# Point defects in crystals that contain germanium and their maximum atomic spin moment and maximum gap near the Fermi level

The table lists the maximum atomic spin moment and maximum gap near the Fermi level of 12 point defects in crystals that contain germanium, as calculated with HSE03 in VASP. Before the present calculations, all structures had been relaxed using PBEsol.

```
crystal     crystal structure                                      defect  max. spin moment of an atom (μB)  max. gap near the Fermi level (eV)
SiGeN2O                  P2_1                                     16.7% B                              0.41                                 4.1
Mg2SiGeN4                  Pc  Mg vacancy (site 1 of 2), cell of 31 atoms                              0.46                                 3.3
SiGe2SnO8                Imm2                                       25% B                              0.31                                 2.9
Si2GeN4                    Pm                   C-doped, cell of 28 atoms                              0.38                                 2.6
GeAsSe                      –           In-doped, sheet, cell of 24 atoms                              0.14                                 2.2
TiGeO3                      –           Al-doped, sheet, cell of 30 atoms                              0.15                                 2.1
SiGe2Sn3N8               C2/m                  Ga-doped, cell of 28 atoms                              0.14                                 1.8
Si5GeN8                    Pm   N vacancy (site 1 of 8), cell of 27 atoms                              0.23                                 1.8
Si3Ge3N8                  P-6                   C-doped, cell of 28 atoms                              0.41                                 1.6
SiGe5N8                    Pm  Ge vacancy (site 3 of 5), cell of 27 atoms                              0.80                                 1.5
Ge4Se3S                     –            P-doped, sheet, cell of 32 atoms                              0.08                                 0.9
CrGeTe3                     –           Sb-doped, sheet, cell of 30 atoms                              3.33                                 0.4
```

Among the crystals listed, Sb-doped CrGeTe3 has the largest maximum atomic spin moment, at 3.33 μB, and P-doped Ge4Se3S the smallest, at 0.08 μB. No consistent connection is found here between maximum gap near the Fermi level and maximum atomic spin moment.